The table reports lattice parameter a and minimum direct gap for 6 crystals of space group P4/mmm. These values were not measured but calculated, with RPBE in Quantum ESPRESSO.

```json
[
  {"crystal": "ScInN2", "a (Å)": 3.27, "minimum direct gap (eV)": 0.7},
  {"crystal": "YScN2", "a (Å)": 3.37, "minimum direct gap (eV)": 0.2},
  {"crystal": "TiSnPb2O6", "a (Å)": 4.09, "minimum direct gap (eV)": 1.9},
  {"crystal": "HfTiPb2O6", "a (Å)": 4.12, "minimum direct gap (eV)": 1.7},
  {"crystal": "ZrTiPb2O6", "a (Å)": 4.13, "minimum direct gap (eV)": 1.8},
  {"crystal": "Li2IBr", "a (Å)": 4.19, "minimum direct gap (eV)": 4.4}
]
```

Crystals with a larger minimum direct gap tend to have a larger lattice parameter a as well. The tendency does not hold for ScInN2 and YScN2. With a minimum direct gap of 0.7 eV, ScInN2 exceeds YScN2 (0.2 eV), but its lattice parameter a, 3.27 Å, is smaller than that of YScN2, 3.37 Å. When the table is divided into the 3 crystals that contain lead and the others, mean lattice parameters a of 4.11 Å and 3.61 Å are found, respectively.